This table covers 10 crystals that contain oxygen. Its columns hold the net spin moment per atom and band gap on the k-point mesh, which we obtain from r2SCAN calculations in VASP 6.6.1. The calculations start from crystal structures that PBE+U has already relaxed. Zero stands for any gap under 0.1 eV. The column of mean atomic mass needs no calculation. We read it off the formula.

```
crystal       structure  net moment per atom (μB)  gap on the k-point mesh (eV)  mean atomic mass (u)
Sr5Cr3Co2O14         P1                      0.25                          0.35                    39
Sr2In2NiO6         Cmce                      0.14                          0.00                    51
LaMn4Co3O12        Im-3                      1.10                          0.00                    36
MnRuPb2O6          I4/m                      0.13                          0.00                    67
Li2VMn3O8        Cmc2_1                      0.86                          0.37                    26
CrNiPO5            C2/c                      0.00                          1.97                    28
Na2Mn2Ge2O7       P-31m                      0.00                          1.08                    32
SrMn4AlO7        Cmc2_1                      0.08                          0.25                    34
Mn6MoO12            R-3                      1.26                          0.00                    33
Cr6BiSbO12        F-43m                      1.00                          0.00                    42
```

Crystals with a higher mean atomic mass mostly have a smaller band gap on the k-point mesh. Sr5Cr3Co2O14 and Mn6MoO12 break the tendency. The mean atomic mass is higher for Sr5Cr3Co2O14 (39 u, against 33 u), while the band gap on the k-point mesh is larger for Sr5Cr3Co2O14 (0.35 eV, against 0.00 eV).

Keep in mind that calculations like these do not reveal whether the crystals can all be made. Some of them exist only on paper.